Calculated maximum atomic spin moment and maximum gap near the Fermi level for point defects in crystals that contain boron

Below are the maximum atomic spin moment and maximum gap near the Fermi level of 13 point defects in crystals that contain boron. All values come from r2SCAN calculations run in VASP. The calculations use geometries relaxed earlier with PBE.

```
crystal    crystal structure                                      defect  max. spin moment of an atom (μB)  max. gap near the Fermi level (eV)
BPO4                     I-4                  Sn-doped, cell of 30 atoms                               0.1                                4.76
AlBN2                  P-4m2                  Pb-doped, cell of 32 atoms                               0.2                                2.23
AlBO3                   R-3c                  Hg-doped, cell of 40 atoms                               0.2                                4.61
AlBSbAs                  R3m            H interstitial, cell of 29 atoms                               0.3                                0.38
Sr2MgB2O6               C2/m                                      25% Ge                               0.3                                2.24
B5AsP2N2                  Cm                As vacancy, cell of 39 atoms                               0.3                                0.42
BN                  wurtzite            H interstitial, cell of 37 atoms                               0.4                                2.98
AlB2N3                Cmc2_1            N interstitial, cell of 49 atoms                               0.5                                3.10
AlB5N6                  P31m   B vacancy (site 2 of 2), cell of 35 atoms                               0.5                                4.18
Al5BN6                    R3  Al vacancy (site 2 of 3), cell of 47 atoms                               0.5                                3.21
Mg2B2O5                  P-1                                        5% N                               0.6                                3.09
GaBO3                   R-3c                                     16.7% N                               0.6                                1.75
YFe3B4O12                R32                                     8.33% N                               4.2                                0.58
```

Sn-doped BPO4 shows the largest maximum gap near the Fermi level in the table (4.76 eV). The smallest maximum gap near the Fermi level belongs to the H interstitial in AlBSbAs (0.38 eV). The data give no clear connection between maximum gap near the Fermi level and maximum atomic spin moment.